# Computed values of net spin moment per atom, minimum optical phonon frequency and mean nearest-neighbour distance: crystals of space group P4/mmm that contain nitrogen

Calculations with PBEsol in VASP gave the net spin moment per atom, minimum optical phonon frequency and mean nearest-neighbour distance shown here for 6 crystals of space group P4/mmm that contain nitrogen.

| crystal | net moment per atom (μB) | min. optical phonon at Γ (cm⁻¹) | mean nearest-neighbour distance (Å) |
|---|---|---|---|
| HfVN2 | 0.210 | 144 | 2.16 |
| GdYN2 | 1.749 | 143 | 2.44 |
| Hf3VN4 | 0.135 | 95 | 2.15 |
| HfRuN2 | 0.098 | -141 | 2.19 |
| CrMoN2 | 0.459 | -237 | 2.09 |
| VMoN2 | 0.046 | -348 | 2.10 |

- VMoN2 has the lowest minimum optical phonon frequency in the table, at -348 cm⁻¹. The highest minimum optical phonon frequency, 144 cm⁻¹, is found for HfVN2.
- Crystals with a larger mean nearest-neighbour distance tend to have a higher minimum optical phonon frequency.
- An exception is GdYN2: its mean nearest-neighbour distance is larger than that of HfVN2 (2.44 Å against 2.16 Å), but its minimum optical phonon frequency is lower (143 cm⁻¹ against 144 cm⁻¹).
- Mean minimum optical phonon frequency: 33 cm⁻¹ for the 3 crystals that contain hafnium, -147 cm⁻¹ for the rest.

Where a frequency in the table is negative, the mode is imaginary. This indicates that the structure, as given, is not stable.